Below are mean nearest-neighbour distance and formation energy for 13 crystals that contain silicon. The values were computed with SevenNet-0, using SevenNet. Mean atomic mass: from the formula, not from the calculations.

| crystal | mean atomic mass (u) | mean nearest-neighbour distance (Å) | formation energy (eV/atom) |
|---|---|---|---|
| CoNiSi3Ge (R3m) | 46 | 2.33 | -0.3785 |
| SiGeO4 (C222_1) | 27 | 1.65 | -2.2400 |
| Ga2SiGeO7 (Cm) | 32 | 1.72 | -2.0364 |
| SnSiO4 (P-42_1m) | 35 | 1.84 | -2.0528 |
| TiCoSiGe (Pmn2_1) | 52 | 2.39 | -0.4385 |
| WMoSiN (Pmm2) | 80 | 2.29 | -0.2753 |
| Sc2Si2O7 (C2/m) | 23 | 1.72 | -3.2075 |
| Zn2CdCo6Si3 (Cmmm) | 57 | 2.41 | -0.2950 |
| ZrSiO4 (P2) | 31 | 1.73 | -2.9751 |
| ZrSiC2 (R3m) | 36 | 1.96 | -0.1115 |
| FeNi3Si2 (P-3m1) | 48 | 2.34 | -0.4595 |
| ZrSi2C3 (P3m1) | 31 | 1.95 | -0.1395 |
| HfSiO4 (P2) | 45 | 1.72 | -3.0854 |

Crystals with a larger mean nearest-neighbour distance mostly have a higher formation energy as well. Compare TiCoSiGe and ZrSiC2: mean nearest-neighbour distance 2.39 Å against 1.96 Å, formation energy -0.4385 eV/atom against -0.1115 eV/atom. Here the larger mean nearest-neighbour distance comes with a formation energy that is lower. Formation energy: maximum -0.1115 eV/atom (ZrSiC2), minimum -3.2075 eV/atom (Sc2Si2O7). Mean formation energy: -2.5995 eV/atom for the 6 crystals that contain oxygen, -0.2997 eV/atom for the rest.